# Table of electron affinity, ionisation energy and band gap for films with (11-20) faces

For 11 films with (11-20) faces, I calculated the electron affinity, ionisation energy and band gap with PBE0@PBE in GPAW, and the results are in the table below. These calculations start from structures that had already been relaxed with LDA.

```
crystal           crystal structure             film  electron affinity (eV)  ionisation energy (eV)  band gap (eV)
SnC(11-20)                 wurtzite  3.5 Å, H-capped                     1.0                    6.37            5.4
Si3Ge(11-20)                   P3m1  9.6 Å, H-capped                     2.8                    5.34            2.6
B3SbAsP(11-20)                 P3m1            6.8 Å                     4.1                    5.70            1.6
NaNbO3(11-20)                   R3c           10.8 Å                     2.9                    8.11            5.2
InAlN2(11-20)                  P3m1            4.9 Å                     3.8                    6.30            2.5
NaAlSeS(11-20)                  R3m           16.2 Å                     2.3                    5.88            3.6
Zn2CdTe3(11-20)                P3m1            8.7 Å                     2.8                    6.05            3.3
Mg3ZnO4(11-20)                 P3m1            4.8 Å                     2.3                    7.12            4.8
AlGaSbAs(11-20)                 R3m            8.3 Å                     3.5                    5.53            2.0
Mg2ZnCdO4(11-20)               P3m1            6.6 Å                     3.2                    7.29            4.0
Cs2ICl(11-20)                  R-3m           10.0 Å                     0.8                    6.21            5.4
```

Broadly speaking, a crystal with a larger band gap has a smaller electron affinity, but the pattern is not strict. Against this, NaNbO3(11-20) has a larger band gap than NaAlSeS(11-20) (5.2 eV against 3.6 eV), while its electron affinity is larger: 2.9 eV against 2.3 eV. A mean band gap of 4.7 eV holds for the 3 crystals that contain oxygen, compared with 3.3 eV for the others.